Below are the band gaps of 9 crystals that contain oxygen. None of these numbers are measured. They come from r2SCAN calculations done in Quantum ESPRESSO. Before these calculations, the structures had been relaxed with a different method, PBEsol. Keep in mind that the average atomic mass is simply worked out from the formula and involves no calculation of the crystal.

```
crystal	structure	band gap (eV)	mean atomic mass (u)
W2S3O3	Cmmm	0.00	63.98
ZnCu3O4	Pm-3m	0.00	40.00
Sr3LiRuO6	R-3c	1.33	42.44
Y2Mn2O7	Fd-3m	1.55	36.33
BaCaTi2O6	Fm-3m	2.39	36.91
TiO2	P4_2/nmc	3.02	26.62
YNbO4	P2_1	3.04	40.97
LiTaO3	R-3c	3.35	47.18
SrO	rock salt	3.82	51.81
```

In this table there is no clear relation between the band gap and the mean atomic mass.